**Calculated volume per atom and maximum atomic spin moment of crystals that contain calcium**

Calculations with PBE in VASP provided the volume per atom and maximum atomic spin moment for the 10 crystals that contain calcium in the following table. No calculation is needed for the mean atomic mass, which is determined by the formula.

| crystal | volume per atom (Å³) | mean atomic mass (u) | max. spin moment of an atom (μB) |
|---|---|---|---|
| Ca4Ni3C5 (C2/m) | 15.7 | 33.0 | 0.0 |
| CaMn3Al9 (C2/m) | 15.7 | 34.4 | 1.7 |
| Ca4Mn4P3 (Cmcm) | 19.1 | 43.0 | 2.4 |
| CaCo2B2 (Fddd) | 12.2 | 35.9 | 0.0 |
| CaCo2As2 (I4/mmm) | 16.6 | 61.6 | 0.7 |
| Ca2V2O5 (Pbam) | 11.9 | 29.1 | 1.5 |
| CaV4Cu3O12 (Im-3) | 9.8 | 31.3 | 0.4 |
| Ca3Ni2Pd2Bi8 (Pbam) | 25.8 | 141.5 | 0.0 |
| Ca2TiRuO6 (P4/mmm) | 11.8 | 32.5 | 0.1 |
| Ca2Ir2SO5 (Cm) | 12.8 | 57.7 | 0.5 |

Among these crystals, the largest volume per atom belongs to Ca3Ni2Pd2Bi8, at 25.8 Å³, and the smallest to CaV4Cu3O12, at 9.8 Å³. There is a tendency for the mean atomic mass to be higher where the volume per atom is larger.

Compared with CaCo2B2, Ca4Ni3C5 has the larger volume per atom (15.7 Å³ against 12.2 Å³), but its mean atomic mass, 33.0 u, is lower than the 35.9 u of CaCo2B2. Taking only the 4 crystals that contain oxygen, the mean volume per atom comes to 11.6 Å³. The remaining crystals give 17.5 Å³.